### Formation energy, maximum atomic spin moment and volume per atom of crystals that contain titanium

Listed below are formation energy, maximum atomic spin moment and volume per atom of 10 crystals that contain titanium. Every value was calculated with r2SCAN using VASP 6.6.1.

```
crystal     structure  formation energy (eV/atom)  max. spin moment of an atom (μB)  volume per atom (Å³)
TiV3Co8         P-4m2                      -0.058                               1.6                  12.0
TiRuPb2O6        I4/m                      -1.875                               1.4                  12.3
TiCoO3            R-3                      -2.517                               2.7                  10.2
Ti3Co4         I4/mmm                      -0.240                               1.7                  13.2
Ti2TaCo6         C222                      -0.047                               1.3                  12.6
TiCo2SnO6          R3                      -2.010                               2.7                  10.8
TiCrAgS4         Imma                      -1.068                               3.0                  19.2
TiV3O8           Immm                      -2.819                               1.1                  10.0
Ti2TaVO8         Pmmm                      -3.091                               1.6                  10.8
Mg2Ti3GaO8       R-3m                      -2.929                               0.8                  10.9
```

In this table the maximum atomic spin moment and the volume per atom show no clear relation. With 3.0 μB, TiCrAgS4 has the largest maximum atomic spin moment in the table, while Mg2Ti3GaO8 has the smallest, 0.8 μB.